Values of lattice parameter a and band gap for crystals of space group I-4m2 that contain selenium

In the following table, 15 crystals of space group I-4m2 that contain selenium are compared by their lattice parameter a and band gap, as calculated with PBE in Quantum ESPRESSO.

\begin{tabular}{lrr}
\hline
crystal & a (Å) & band gap (eV) \\
\hline
Hg5Te3Se2 & 4.62 & 0.00 \\
GeBiSbSe4 & 5.80 & 0.00 \\
GeSb2Se4 & 5.74 & 0.00 \\
ZnHg2Te2Se & 4.50 & 0.00 \\
CdHg2Te2Se & 4.63 & 0.00 \\
CdHg4Se5 & 4.43 & 0.00 \\
Cd5Te3Se2 & 4.58 & 0.40 \\
ZnCd2Se3 & 4.25 & 0.60 \\
Cd3Se2S & 4.32 & 0.62 \\
Mg2HgTe2Se & 4.56 & 0.71 \\
Zn5Te2SeS2 & 4.12 & 0.91 \\
Zn4CdSe5 & 4.11 & 0.93 \\
Zn5Se3S2 & 3.97 & 1.41 \\
Zn4BeSe5 & 3.96 & 1.50 \\
Mg5Te2SeS2 & 4.32 & 1.87 \\
\hline
\end{tabular}

At 5.80 Å, GeBiSbSe4 has the largest lattice parameter a in the table, and Zn4BeSe5, at 3.96 Å, has the smallest. There is a general tendency for the band gap to be smaller when the lattice parameter a is larger. The tendency does not hold for Cd5Te3Se2 and CdHg4Se5: Cd5Te3Se2 has the larger lattice parameter a of the two, 4.58 Å against 4.43 Å, but its band gap, 0.40 eV, is larger than that of CdHg4Se5, 0.00 eV.